This table holds calculated density of states near the Fermi level and Fermi velocity for 6 crystals of space group P4mm. The calculations used vdW-DF-cx as implemented in SIESTA. Before these calculations, each structure was relaxed with PBEsol. The mean atomic mass is not a calculated result. It follows from the formula.

\begin{tabular}{lrrr}
\hline
crystal & mean atomic mass (u) & DOS within 0.2 eV of the Fermi level (states/eV per atom) & mean Fermi velocity (×10⁵ m/s) \\
\hline
AlNiCuIr & 85.4 & 0.7 & 3.1 \\
AlCoNiCu & 52.0 & 1.0 & 2.3 \\
TiAlCoCu & 49.3 & 0.7 & 3.1 \\
AlNiCuMo & 61.3 & 0.5 & 4.6 \\
CuBiO2 & 76.1 & 0.2 & 5.4 \\
AlNiCuRu & 62.6 & 1.0 & 2.9 \\
\hline
\end{tabular}

A higher density of states near the Fermi level mostly goes with a lower Fermi velocity in this table. Of all entries, CuBiO2 shows the highest Fermi velocity (5.4 ×10⁵ m/s) and AlCoNiCu the lowest Fermi velocity (2.3 ×10⁵ m/s). Not all crystals here are known to be makeable. Some exist only as calculated structures.